The following table covers 7 crystals that contain zinc. It shows their calculated density and mean nearest-neighbour distance, obtained with MACE-MPA-0 in MACE 0.3.16. The mean atomic mass follows from the formula alone. No calculation of the crystal is needed for it.

```
crystal            density (g/cm³)  mean atomic mass (u)  mean nearest-neighbour distance (Å)
LiZn2Ag (Heusler)            6.655                  61.4                                2.710
Na2Zn2SiSe (P4mm)            3.739                  47.3                                2.708
Zn2GeSbP (P4mm)              5.260                  71.2                                2.660
Zn2TeSe (Pmc2_1)             5.252                  84.3                                2.541
Zn2Cu4SiGeS8 (C2)            4.100                  46.4                                2.257
SrZnO2 (Cmcm)                5.367                  46.2                                2.149
ZnNi2O4 (I4_1/a)             5.731                  35.3                                1.932
```

- LiZn2Ag has the largest mean nearest-neighbour distance in the table, 2.710 Å. At the other end, ZnNi2O4 has the smallest mean nearest-neighbour distance, 1.932 Å.
- The mean atomic mass and the mean nearest-neighbour distance tend to move together. A crystal with a higher mean atomic mass usually has a larger mean nearest-neighbour distance as well.
- Zn2TeSe and LiZn2Ag go against this tendency. Zn2TeSe has the higher mean atomic mass of the two (84.3 u and 61.4 u), but its mean nearest-neighbour distance of 2.541 Å is smaller than that of LiZn2Ag, which is 2.710 Å.